# Crystals of four elements: volume per atom and density

This log entry collects the volume per atom and density of 8 crystals of four elements, calculated at the PBE+D3(BJ) level in GPAW. The mean atomic mass is not a calculated result but follows directly from the formula.

| crystal | volume per atom (Å³) | mean atomic mass (u) | density (g/cm³) |
|---|---|---|---|
| NaBH4O4 (P2_1/c) | 8.6 | 10.18 | 1.963 |
| ZrW3Se4S4 (P-6m2) | 19.4 | 90.57 | 7.764 |
| V2Pt2Se7S (P3m1) | 19.7 | 89.74 | 7.561 |
| Li2BiSbS4 (P4/mmm) | 20.2 | 59.11 | 4.864 |
| NbMoTe2Se2 (P-6m2) | 22.3 | 100.33 | 7.469 |
| Zn3Bi2S2Cl8 (C2/m) | 23.6 | 64.12 | 4.502 |
| NbSbAs2I2 (P-6m2) | 28.0 | 103.05 | 6.104 |
| CuBiSbCl (P3m1) | 29.4 | 107.43 | 6.063 |

CuBiSbCl has the largest volume per atom of the set, 29.4 Å³, while the smallest volume per atom is that of NaBH4O4, 8.6 Å³. As a rule, though with exceptions, the mean atomic mass is higher in crystals whose volume per atom is larger. Compared with ZrW3Se4S4, Li2BiSbS4 has a larger volume per atom, 20.2 Å³ against 19.4 Å³, and nevertheless a lower mean atomic mass, 59.11 u against 90.57 u. The 3 crystals that contain antimony have a mean volume per atom of 25.9 Å³, against 18.7 Å³ for the rest.